**Computed minimum direct gaps for crystals that contain nitrogen**

The table lists minimum direct gaps for 10 crystals that contain nitrogen, calculated with optB88-vdW in Quantum ESPRESSO. Before this step, each structure was relaxed with PBEsol. The mean atomic mass column comes from the chemical formula, not from the calculations.

```
crystal            mean atomic mass (u)  minimum direct gap (eV)
Sc3In2N5 (I4/mmm)                  43.5                      0.6
NbN (I4_1md)                       53.5                      0.7
AlIn4N5 (C2/m)                     55.6                      0.8
HfSi2GeSn2N8 (Cm)                  46.9                      1.2
ScInN2 (P3m1)                      46.9                      1.5
Sc2AlN3 (P-3m1)                    26.5                      1.9
Sc2GaN3 (P-3m1)                    33.6                      2.0
Sc2InN3 (P-3m1)                    41.1                      2.1
Al3InN4 (Pm)                       31.5                      2.2
YAlGa2N4 (P-42m)                   38.9                      2.3
```

A larger minimum direct gap generally goes with a lower mean atomic mass, though not in every case. The tendency does not hold for YAlGa2N4 and Sc2AlN3. Despite a larger minimum direct gap (2.3 eV against 1.9 eV), YAlGa2N4 has a higher mean atomic mass, 38.9 u against 26.5 u. YAlGa2N4 has the largest minimum direct gap, 2.3 eV. Sc3In2N5 has the smallest, 0.6 eV.